### Mean nearest-neighbour distance and density of crystals of two elements

For 15 crystals of two elements, the mean nearest-neighbour distance and density were calculated with MACE-MPA-0 in MACE, and the results are collected in the table. The mean atomic mass requires no calculation beyond the formula, so it is not a computed result.

```
crystal     structure  mean nearest-neighbour distance (Å)  mean atomic mass (u)  density (g/cm³)
TiO2           P6_222                                 1.82                    27             2.18
SiGe               Pm                                 2.39                    50             3.85
Si5Sn3             Pm                                 2.46                    62             4.04
InS            I4/mcm                                 2.73                    73             4.52
NbO4           P4/mcc                                 1.74                    31             4.68
InAs         wurtzite                                 2.68                    95             5.30
LiCd3      Cu3Au type                                 3.08                    86             6.92
ZnIn5             R32                                 3.26                   107             6.94
HgTe           P6_422                                 2.90                   164             8.45
CoSn           P6/mmm                                 2.61                    89             8.75
CoCu            P-3m1                                 2.48                    61             8.91
TaAl        CsCl type                                 2.81                   104            10.13
ScAu2          I4/mmm                                 2.89                   146            12.91
Ir2Sb    antifluorite                                 2.61                   169            15.28
NbW3             Cmmm                                 2.75                   161            16.19
```

The mean atomic mass generally follows the density. A higher density usually comes with a higher mean atomic mass, though not in every case. The trend does not hold everywhere. Compared with InAs, CoCu has a higher density (8.91 g/cm³ against 5.30 g/cm³), but its mean atomic mass is lower (61 u against 95 u). The lower density of InAs comes from the room its atoms occupy. Its volume per atom is 29.736 Å³, compared with 11.412 Å³ for CoCu, and this more than offsets the heavier atoms, because density is mean atomic mass over volume per atom. Of the crystals in the table, NbW3 has the highest density at 16.19 g/cm³, and TiO2 has the lowest, at 2.18 g/cm³.